### Density and product of resistivity and mean free path of crystals of two elements

Calculations with LDA in VASP 6.6.1 were performed for 14 crystals of two elements, and the resulting density and product of resistivity and mean free path are collected in the table below.

| crystal | structure | density (g/cm³) | resistivity × mean free path (×10⁻¹⁶ Ω m²) |
|---|---|---|---|
| Pt3Sn | Cu3Au type | 18.42 | 30.0 |
| ScCd | CsCl type | 6.41 | 11.0 |
| LaCu2 | P6/mmm | 7.71 | 10.6 |
| TiH2 | fluorite | 4.04 | 10.4 |
| YSe | rock salt | 6.19 | 10.3 |
| LuS | rock salt | 9.40 | 8.9 |
| ScS | rock salt | 3.84 | 8.4 |
| TiAl | CsCl type | 4.06 | 8.3 |
| VW3 | Fm-3m | 17.02 | 8.1 |
| LiAl3 | Cu3Au type | 2.33 | 8.0 |
| AlCu | R-3m | 5.80 | 7.3 |
| VB2 | P6/mmm | 5.33 | 7.0 |
| TaW | CsCl type | 18.61 | 6.5 |
| TaC2 | P6/mmm | 12.97 | 4.3 |

No clear relation between the density and the product of resistivity and mean free path is seen in this table. The density is nearly the same for Pt3Sn and TaW, at 18.42 g/cm³ and 18.61 g/cm³. Their product of resistivity and mean free path, however, is 30.0 ×10⁻¹⁶ Ω m² and 6.5 ×10⁻¹⁶ Ω m².